# Survey of defect formation energy, maximum shift of a host atom and gap between filled and empty levels across point defects in crystals that contain oxygen

Listed below are 9 point defects in crystals that contain oxygen together with their defect formation energy, maximum shift of a host atom and gap between filled and empty levels, each obtained from an r2SCAN+D3(BJ) calculation in VASP.

\begin{tabular}{lrrrrr}
\hline
crystal & crystal structure & defect & defect formation energy (eV) & max. shift of a host atom (Å) & gap between filled and empty levels (eV) \\
\hline
AgNO2 & Imm2 & Ag vacancy, cell of 31 atoms & 0.99 & 0.2 & 0.0 \\
MgSn3O4 & Pmm2 & Sn vacancy (site 1 of 2), cell of 31 atoms & 3.02 & 0.3 & 0.0 \\
BiClO & P4/nmm & O vacancy, cell of 23 atoms & 4.24 & 0.3 & 2.1 \\
MgSnO2 & Pm & Mg-on-Sn antisite (site 1 of 3), cell of 24 atoms & -2.21 & 0.3 & 1.7 \\
CdH2O2 & P-3m1 & Cd vacancy, cell of 29 atoms & 6.26 & 0.6 & 0.0 \\
BiBrO & P4/nmm & O interstitial, cell of 25 atoms & 0.82 & 0.8 & 2.5 \\
ZnCdH4O4 & P2/m & H vacancy (site 2 of 2), cell of 29 atoms & 2.65 & 0.8 & 0.1 \\
Bi2SeO5 & Aem2 & Se vacancy, cell of 31 atoms & 6.48 & 1.2 & 1.0 \\
SbOF & Pnma & H interstitial, cell of 25 atoms & 1.55 & 1.3 & 0.0 \\
\hline
\end{tabular}

The gap between filled and empty levels and the defect formation energy do not appear to be related in any consistent way here. Defect energies are given for neutral defects, with atoms exchanged with the pure elements.